Films with (0001) faces: surface energy, density of states near the Fermi level and mean nearest-neighbour distance

The table below lists surface energy, density of states near the Fermi level and mean nearest-neighbour distance for 11 films with (0001) faces. All values were calculated with r2SCAN in the unnamed plane-wave code.

```
crystal         crystal structure    film  surface energy (J/m²)  DOS within 0.2 eV of the Fermi level (states/eV per atom)  mean nearest-neighbour distance (Å)
Cu3Sn(0001)              P6_3/mmc   8.4 Å                    1.0                                                        0.3                                 2.60
Ag(0001)                 P6_3/mmc   7.1 Å                    0.9                                                        0.3                                 2.89
Cu(0001)                      hcp  10.3 Å                    1.6                                                        0.3                                 2.52
Pt2Bi3Sb(0001)                R-3   7.9 Å                    0.7                                                        0.4                                 2.83
PaPt3(0001)              P6_3/mmc  10.1 Å                    1.4                                                        0.6                                 2.85
Ti2O3(0001)                  R-3c   4.7 Å                    1.3                                                        0.7                                 1.87
InNi3(0001)              P6_3/mmc   8.3 Å                    1.6                                                        0.8                                 2.50
Co(0001)                      hcp  10.1 Å                    2.3                                                        0.8                                 2.42
Ti(0001)                   P6/mmm  14.9 Å                    2.0                                                        0.8                                 2.67
Ru3Mo(0001)              P6_3/mmc  12.9 Å                    2.5                                                        0.9                                 2.58
Ti4Al3(0001)               P6_3/m   4.5 Å                    1.9                                                        1.5                                 2.77
```

Sorting by surface energy roughly sorts by density of states near the Fermi level too. A higher surface energy mostly means a higher density of states near the Fermi level. An exception: Cu(0001) has a higher surface energy than Ti2O3(0001) (1.6 J/m², 1.3 J/m²), but a lower density of states near the Fermi level (0.3 states/eV per atom, 0.7 states/eV per atom). The surface energy of Ru3Mo(0001) is the highest in the set (2.5 J/m²). The surface energy of Pt2Bi3Sb(0001) is the lowest (0.7 J/m²).